## Calculated formation energy, density and mean nearest-neighbour distance for crystals of space group R3

For 12 crystals of space group R3, the formation energy, density and mean nearest-neighbour distance were calculated at the PBEsol level using the unnamed code. The results are collected in the following table.

```
crystal     formation energy (eV/atom)  density (g/cm³)  mean nearest-neighbour distance (Å)
MgZnSi2O6                      -2.5424              4.5                               1.8169
Ni3RuSi4                       -0.6101              7.0                               2.3586
LiAgBi2O6                      -0.9141              7.7                               2.1364
Zn6Se5S                        -0.6883              5.2                               2.3899
Mn2FeAuO6                      -1.1913              7.4                               1.9055
Y2Sc4O9                        -3.5486              4.7                               2.0910
Co3NiSi4                       -0.6863              6.8                               2.3047
TiV3O6                         -2.5280              5.1                               1.9501
Y2ScAlO6                       -3.3804              4.8                               2.0187
AlGa4InN6                      -0.6138              5.9                               1.9394
Y2AlGaO6                       -3.0718              5.8                               1.9669
TiNiBi2Te6                     -0.1793              7.4                               2.7480
```

Reading down the density column, the highest value is that of LiAgBi2O6, 7.7 g/cm³, and the lowest value is that of MgZnSi2O6, 4.5 g/cm³. Crystals with a higher formation energy tend to have a higher density as well. Compare AlGa4InN6 and Mn2FeAuO6: the formation energy is -0.6138 eV/atom for AlGa4InN6 and -1.1913 eV/atom for Mn2FeAuO6, so AlGa4InN6 has the higher formation energy. Its density, however, is lower: 5.9 g/cm³ against 7.4 g/cm³. Averaged over the 3 crystals that contain nickel, the density is 7.1 g/cm³, compared with 5.7 g/cm³ for the remaining crystals. Although the formation energy of Zn6Se5S (-0.6883 eV/atom) nearly equals that of Co3NiSi4 (-0.6863 eV/atom), the density differs clearly, 5.2 g/cm³ for Zn6Se5S and 6.8 g/cm³ for Co3NiSi4.